Calculated distance to the site's neighbours, substitution energy and density of states near the Fermi level of point defects in crystals that contain carbon

The table lists the distance to the site's neighbours, substitution energy and density of states near the Fermi level of 12 point defects in crystals that contain carbon, calculated with PBEsol in the unnamed code.

| crystal | crystal structure | defect | mean distance to neighbours (Å) | substitution energy (eV) | DOS within 0.4 eV of the Fermi level (states/eV per atom) |
|---|---|---|---|---|---|
| Ti3AlC | Pm-3m | N-doped, cell of 35 atoms | 2.050 | -1.996 | 0.678 |
| Mo3P2C | R32 | O-doped, cell of 24 atoms | 2.370 | -1.153 | 0.541 |
| Cr23C6 | Fm-3m | Mn-doped, cell of 29 atoms | 2.050 | -0.092 | 0.864 |
| Sc2C | CdI2 type | Ti-doped, cell of 27 atoms | 2.074 | -0.053 | 0.846 |
| Ti2InC | P6_3/mmc | Cd-doped, cell of 32 atoms | 3.055 | 0.567 | 0.403 |
| Hf2TiC3 | Cmmm | Mo-doped, cell of 24 atoms | 2.237 | 1.426 | 0.232 |
| ZrTa4C5 | C2/m | Mo-doped, cell of 30 atoms | 2.244 | 1.499 | 0.295 |
| Zr2W2C3 | R3m | Cl-doped, cell of 28 atoms | 2.507 | 1.656 | 0.378 |
| Si2GeSnC2 | I-4m2 | Bi-doped, cell of 30 atoms | 2.528 | 2.196 | 0.174 |
| Ti3NbCN3 | R3m | Mo-doped, cell of 32 atoms | 2.158 | 2.989 | 0.357 |
| TaWC | P3m1 | Si-doped, cell of 27 atoms | 2.344 | 3.491 | 0.354 |
| TaC | rock salt | Bi-doped, cell of 54 atoms | 2.321 | 7.361 | 0.280 |

At the ends of the range of the density of states near the Fermi level stand Mn-doped Cr23C6 (0.864 states/eV per atom) and Bi-doped Si2GeSnC2 (0.174 states/eV per atom). Crystals with a higher density of states near the Fermi level tend to have a lower substitution energy, though not without exceptions. One departure from this is found for Mo-doped Ti3NbCN3 compared with Mo-doped Hf2TiC3. The density of states near the Fermi level is higher for Mo-doped Ti3NbCN3 (0.357 states/eV per atom against 0.232 states/eV per atom), but the substitution energy is higher (2.989 eV against 1.426 eV). Defect energies are given for neutral defects, with atoms exchanged with the pure elements.